# Table of densities of states near the Fermi level: crystals that contain oxygen

For this table we calculated the densities of states near the Fermi level of 14 crystals that contain oxygen, using LDA as implemented in SIESTA. The geometries going into these calculations come from a prior relaxation with r2SCAN. No calculation was needed for the mean atomic mass, because it is set by the formula of each crystal.

```
crystal                    DOS within 0.2 eV of the Fermi level (states/eV per atom)  mean atomic mass (u)
LiTi3O4 (Cmmm)                                                                  0.44                 26.82
Bi4SbIO4 (C2/m)                                                                 0.06                114.86
Ba2IrO4 (I4/mmm)                                                                0.54                 75.84
LiOsO3 (R-3c)                                                                   0.53                 49.03
ZnCuO2 (I4_1/amd)                                                               0.69                 40.23
ZrCdO3 (cubic perovskite)                                                       0.25                 50.33
KBaHf2O6 (Fm-3m)                                                                0.58                 62.94
HfVO4 (P4/mmm)                                                                  0.43                 48.90
Sr2VO4 (I4/mmm)                                                                 0.33                 41.45
TaFePb2O6 (P4/mmm)                                                              0.31                 74.72
ZnCuSn2O6 (R3)                                                                  0.41                 46.23
KBaV2O6 (Fm-3m)                                                                 0.21                 37.43
NbWO4 (Cmmm)                                                                    0.48                 56.79
SrCaNb2O6 (P4/mmm)                                                              0.25                 40.95
```

Of all entries, Bi4SbIO4 has the lowest density of states near the Fermi level and ZnCuO2 the highest, at 0.06 states/eV per atom and 0.69 states/eV per atom respectively. Knowing the density of states near the Fermi level of a crystal here tells you little about its mean atomic mass.